### Computed distance to the site's neighbours and density of states near the Fermi level for point defects in crystals that contain silicon

For 12 point defects in crystals that contain silicon, the distance to the site's neighbours and density of states near the Fermi level were calculated with PBEsol in VASP and are given in the table.

```
crystal      crystal structure                      defect  mean distance to neighbours (Å)  DOS within 0.4 eV of the Fermi level (states/eV per atom)
YFe2Si2                 I4/mmm  In-doped, cell of 25 atoms                            2.501                                                      0.882
HfCoNiSi2                I-4m2  Pd-doped, cell of 25 atoms                            2.343                                                      0.617
TiSi                      Cmmm                    12.5% Nb                            2.751                                                      0.596
Ti3NbSi2Ge2               Pmmm                    12.5% Sb                            2.936                                                      0.594
ZrCo2Si2                I4/mmm  Hf-doped, cell of 25 atoms                            2.943                                                      0.564
HfTiSiC                 Pmn2_1                       25% O                            2.361                                                      0.489
Si                    I4_1/amd  Bi-doped, cell of 32 atoms                            2.863                                                      0.353
NiSi                     P2_13                    6.25% Ga                            2.462                                                      0.341
TaSiC2                    P3m1  As-doped, cell of 36 atoms                            2.441                                                      0.331
LaIrSi3                   I4mm                     3.7% Al                            2.609                                                      0.323
W3MoSi8                   P2/m  Hf-doped, cell of 24 atoms                            2.657                                                      0.231
Si14GeC                   P3m1  As-doped, cell of 64 atoms                            2.402                                                      0.101
```

- The largest distance to the site's neighbours in the table belongs to Hf-doped ZrCo2Si2, at 2.943 Å, and the smallest to Pd-doped HfCoNiSi2, at 2.343 Å.
- No clear trend links the distance to the site's neighbours to the density of states near the Fermi level here.
- The 3 crystals that contain carbon have a mean distance to the site's neighbours of 2.401 Å. The others have a mean distance to the site's neighbours of 2.674 Å.